We calculated the gap between filled and empty levels, maximum atomic spin moment and distance to the site's neighbours of 8 point defects in crystals that contain germanium with HSE06, using the unnamed plane-wave code, and collect the results here.

| crystal | crystal structure | defect | gap between filled and empty levels (eV) | max. spin moment of an atom (μB) | mean distance to neighbours (Å) |
|---|---|---|---|---|---|
| GeS2 | Fdd2 | B-doped, cell of 36 atoms | 1.63 | 0.3 | 1.919 |
| BaGeB2O6 | R-3 | P-doped, cell of 40 atoms | 2.63 | 0.3 | 1.885 |
| CaGe2O5 | Pbam | P-doped, cell of 32 atoms | 1.78 | 0.4 | 2.224 |
| MgGeN2 | Pna2_1 | Ga-doped, cell of 32 atoms | 0.88 | 0.5 | 1.933 |
| CdGeP2 | I-42d | V-doped, cell of 32 atoms | 0.96 | 1.1 | 2.309 |
| Ge3N4 | P6_3/m | 8.33% Ni | 0.57 | 1.9 | 1.859 |
| GeO2 | P3_121 | 11.1% Ni | 1.57 | 2.2 | 1.777 |
| GeTe | R3m | 6.25% Fe | 0.83 | 3.6 | 2.952 |

On the whole, a larger maximum atomic spin moment goes with a smaller gap between filled and empty levels, but not in every case. Compare GeO2 with 11.1% Ni and Ga-doped MgGeN2. The maximum atomic spin moment is larger for GeO2 with 11.1% Ni (2.2 μB against 0.5 μB), but the gap between filled and empty levels of GeO2 with 11.1% Ni is larger (1.57 eV against 0.88 eV), contrary to the trend. In this table, P-doped BaGeB2O6 has the largest gap between filled and empty levels, at 2.63 eV, and Ge3N4 with 8.33% Ni the smallest, at 0.57 eV.